Results for point defects in crystals that contain nickel: maximum atomic spin moment and density of states near the Fermi level

The table lists the maximum atomic spin moment and density of states near the Fermi level of 6 point defects in crystals that contain nickel, calculated with r2SCAN+rVV10 in the unnamed code. Before these calculations, all structures had been relaxed with r2SCAN.

<table>
<tr><th>crystal</th><th>crystal structure</th><th>defect</th><th>max. spin moment of an atom (μB)</th><th>DOS within 0.4 eV of the Fermi level (states/eV per atom)</th></tr>
<tr><td>MnNi3</td><td>Cu3Au type</td><td>Mo-doped, cell of 32 atoms</td><td>3.68</td><td>0.63</td></tr>
<tr><td>FeNi</td><td>P4/mmm</td><td>Au-doped, cell of 32 atoms</td><td>3.00</td><td>0.61</td></tr>
<tr><td>Ni9Sn2Sb</td><td>P4/mmm</td><td>Fe-doped, cell of 48 atoms</td><td>2.79</td><td>0.62</td></tr>
<tr><td>CoNi9Pd2</td><td>P4/mmm</td><td>Pd vacancy, cell of 47 atoms</td><td>2.13</td><td>1.07</td></tr>
<tr><td>AlNi7</td><td>Fm-3m</td><td>B interstitial, cell of 33 atoms</td><td>0.86</td><td>0.88</td></tr>
<tr><td>Ni8Ge</td><td>I4/mmm</td><td>Cu-doped, cell of 27 atoms</td><td>0.60</td><td>1.03</td></tr>
</table>

Sorting by maximum atomic spin moment shows a tendency: a larger maximum atomic spin moment is usually paired with a lower density of states near the Fermi level. One exception is Mo-doped MnNi3 against Au-doped FeNi: Mo-doped MnNi3 has the larger maximum atomic spin moment (3.68 μB against 3.00 μB), yet its density of states near the Fermi level is higher (0.63 states/eV per atom against 0.61 states/eV per atom). The maximum atomic spin moment is largest for Mo-doped MnNi3, at 3.68 μB, and smallest for Cu-doped Ni8Ge, at 0.60 μB.